**Crystals with the Heusler structure: maximum lasting d-shell moment, Sommerfeld coefficient and quasiparticle mass enhancement**

Calculations with PBEsol+DMFT in w2dynamics 1.1.5 on the bands of Quantum ESPRESSO 7.5 provided the maximum lasting d-shell moment, Sommerfeld coefficient and quasiparticle mass enhancement for the 11 crystals with the Heusler structure in the following table. With r2SCAN, the crystal structures had been relaxed prior to the calculations reported here. DMFT describes the paramagnet at 600 K.

| crystal | max. lasting moment of a d shell (μB) | Sommerfeld coefficient γ (mJ/(K²·mol of atoms)) | mass enhancement |
|---|---|---|---|
| Al2NiAg | 0.01 | 0.6 | 1.08 |
| AlGaRh2 | 0.04 | 0.8 | 1.08 |
| Al2NiPt | 0.06 | 1.0 | 1.13 |
| TaAlNi2 | 0.07 | 1.4 | 1.19 |
| NbCo2Ag | 0.22 | 1.5 | 1.52 |
| Al2NiRh | 0.10 | 1.5 | 1.18 |
| TaNbW2 | 0.00 | 1.6 | 1.02 |
| VGaNi2 | 0.43 | 2.5 | 1.45 |
| Al2CoNi | 0.34 | 2.8 | 1.52 |
| TaAlCo2 | 0.49 | 5.0 | 1.90 |
| NbCo2Pt | 0.72 | 10.2 | 2.17 |

Where the maximum lasting d-shell moment is larger, the quasiparticle mass enhancement is in most cases larger too. Compared with NbCo2Ag, VGaNi2 has the larger maximum lasting d-shell moment (0.43 μB against 0.22 μB), but its quasiparticle mass enhancement, 1.45, is smaller than the 1.52 of NbCo2Ag. Of all entries, NbCo2Pt has the largest quasiparticle mass enhancement (2.17) and TaNbW2 the smallest (1.02).